Crystals that contain tungsten and their calculated mean nearest-neighbour distance and density

Listed below are the mean nearest-neighbour distance and density of 10 crystals that contain tungsten, as calculated using PBEsol and the SIESTA code. The mean atomic mass listed in the table follows from the composition and requires no calculation.

```
crystal	structure	mean nearest-neighbour distance (Å)	density (g/cm³)	mean atomic mass (u)
Ti3WO8	P2/m	1.9410	5.95	38.0
TiVW2Se8	Cmm2	2.4576	7.05	91.5
Zr2HfWI12	R-3m	2.7690	4.86	129.2
TiRuW2O8	P2/m	1.9422	8.28	53.7
TiWCN	P2/m	2.1147	10.86	64.4
AlWCN	P3m1	1.9611	8.32	59.2
VW2Mo3C6	P3m1	2.1669	10.69	64.9
WMoN2	P-6m2	2.1664	12.69	77.0
WMoO6	P6/mmm	1.9032	5.19	47.0
WSn2	P6_222	2.9027	11.98	140.4
```

The data suggest that the mean nearest-neighbour distance is generally larger in crystals whose mean atomic mass is higher. An exception is WMoN2: its mean atomic mass (77.0 u) is higher than that of VW2Mo3C6 (64.9 u), yet its mean nearest-neighbour distance (2.1664 Å) is smaller than that of VW2Mo3C6 (2.1669 Å). The mean nearest-neighbour distance ranges from 1.9032 Å for WMoO6 to 2.9027 Å for WSn2.